Calculated band gaps of crystals that contain oxygen

The following table gives the band gaps of 7 crystals that contain oxygen, as calculated with AM05 in Elk. Structural relaxation had been carried out separately, with PBE, prior to these calculations. The column for the mean atomic mass was determined by the formula of each compound, not by the calculations.

<table>
<tr><th>crystal</th><th>structure</th><th>band gap (eV)</th><th>mean atomic mass (u)</th></tr>
<tr><td>AlCuO2</td><td>R-3m</td><td>1.81</td><td>30.63</td></tr>
<tr><td>SrTiO3</td><td>cubic perovskite</td><td>1.77</td><td>36.70</td></tr>
<tr><td>BaTiO3</td><td>cubic perovskite</td><td>1.71</td><td>46.64</td></tr>
<tr><td>ZnO</td><td>rock salt</td><td>0.75</td><td>40.69</td></tr>
<tr><td>In2O3</td><td>P-3m1</td><td>0.53</td><td>55.53</td></tr>
<tr><td>PtO2</td><td>Pnnm</td><td>0.49</td><td>75.69</td></tr>
<tr><td>ZnO</td><td>P4_2/mmc</td><td>0.00</td><td>40.69</td></tr>
</table>

- The largest band gap in the table was found for AlCuO2 (1.81 eV), the smallest for ZnO (P4_2/mmc) (0.00 eV).
- The mean atomic mass and the band gap tended to move in opposite directions: where the mean atomic mass was higher, the band gap was usually smaller.
- This did not hold for In2O3 and ZnO (P4_2/mmc). The mean atomic mass of In2O3, 55.53 u, exceeded that of ZnO (P4_2/mmc), 40.69 u, but the band gap of In2O3 was larger, at 0.53 eV against 0.00 eV.